Crystals that contain oxygen: density, maximum zone-centre phonon frequency without LO shift and mean nearest-neighbour distance

The data cover 11 crystals that contain oxygen. Their density, maximum zone-centre phonon frequency without LO shift and mean nearest-neighbour distance were computed in UPET at the PET-OMat-S+D3(BJ) level. The column with the mean atomic mass comes from the formula alone.

```
crystal            structure  density (g/cm³)  max. phonon at Γ, no LO shift (cm⁻¹)  mean nearest-neighbour distance (Å)  mean atomic mass (u)
HgO                     Pnma            10.62                                   559                                 2.06                108.29
LaLuO3                 P-6m2             6.10                                   619                                 2.29                 72.38
PbTiO3      cubic perovskite             8.20                                   480                                 2.14                 60.61
InCuO2                  R-3m             6.28                                   646                                 1.92                 52.59
SnO2                P4_2/nmc             7.16                                   699                                 2.04                 50.24
TaNbSb2O10                Pm             5.75                                   955                                 1.93                 48.38
TaNb2PO10                P-4             5.11                                  1016                                 1.73                 39.84
CrSbO4                  Cmcm             5.26                                   762                                 1.92                 39.63
Ga2O3                   C2/m             5.77                                   724                                 1.88                 37.49
BaNb2P2O11              R-3m             3.88                                  1136                                 1.74                 35.07
MgZnH4O4                C2/m             3.25                                  3744                                 1.20                 15.77
```

- The mean nearest-neighbour distance ranges from 1.20 Å for MgZnH4O4 to 2.29 Å for LaLuO3.
- The mean nearest-neighbour distance and the mean atomic mass tend to rise together. Where the mean nearest-neighbour distance is larger, the mean atomic mass is mostly higher too.
- Ga2O3 and TaNb2PO10 form an exception. The mean nearest-neighbour distance of Ga2O3 is 1.88 Å, against 1.73 Å for TaNb2PO10. The mean atomic mass of Ga2O3 is 37.49 u, which is lower than the 39.84 u of TaNb2PO10.
- The mean nearest-neighbour distance is almost equal for HgO (2.06 Å) and SnO2 (2.04 Å). The mean atomic mass is 108.29 u for HgO and 50.24 u for SnO2.